# Films with (110) faces and their calculated band gap and electron affinity

This table gives the band gap and electron affinity of 16 films with (110) faces, as obtained from RPBE calculations carried out in GPAW 26.7.0. The geometries entering these calculations come from a prior relaxation with PBE.

| crystal | crystal structure | film | band gap (eV) | electron affinity (eV) |
|---|---|---|---|---|
| SiCO4(110) | C222_1 | 4.5 Å | 6.7 | 1.4 |
| BeS(110) | zinc blende | 12.1 Å | 4.4 | 1.9 |
| SiGeO4(110) | C222_1 | 15.2 Å | 4.2 | 3.6 |
| CsKF2(110) | P4/mmm | 5.8 Å | 4.1 | 0.9 |
| ZrTiO4(110) | Pmc2_1 | 10.8 Å | 3.0 | 4.2 |
| SiC(110) | zinc blende | 4.7 Å, H-capped | 2.9 | 2.3 |
| ZnS(110) | zinc blende | 5.8 Å | 2.6 | 3.4 |
| BN(110) | zinc blende | 11.5 Å | 2.5 | 4.0 |
| MgO(110) | – | 10 Å, Mg at the surface | 2.1 | 2.4 |
| SiSn(110) | zinc blende | 6.4 Å, H-capped | 1.6 | 3.1 |
| Ga2AsP(110) | Pmc2_1 | 10.3 Å | 1.4 | 3.6 |
| HgSe(110) | zinc blende | 4.4 Å | 1.3 | 3.9 |
| AlAs(110) | zinc blende | 16.2 Å | 1.1 | 4.0 |
| AlCuTe2(110) | I-42d | 10.8 Å | 1.0 | 4.0 |
| ZrSnSe4(110) | Imma | 5.4 Å | 0.7 | 4.7 |
| Si(110) | Ia-3 | 11.8 Å, H-capped | 0.2 | 4.1 |

- The band gap ranges from 0.2 eV for Si(110) to 6.7 eV for SiCO4(110).
- Looking down the table, one sees that the electron affinity mostly runs opposite to the band gap: crystals with a larger band gap usually have a smaller electron affinity.
- The trend does not hold for ZrTiO4(110) and Ga2AsP(110). Although ZrTiO4(110) has the larger band gap of the two (3.0 eV against 1.4 eV), its electron affinity is larger than that of Ga2AsP(110) (4.2 eV against 3.6 eV).
- For the 4 crystals that contain oxygen, the mean band gap comes to 4.0 eV. The other crystals give a mean of 2.0 eV.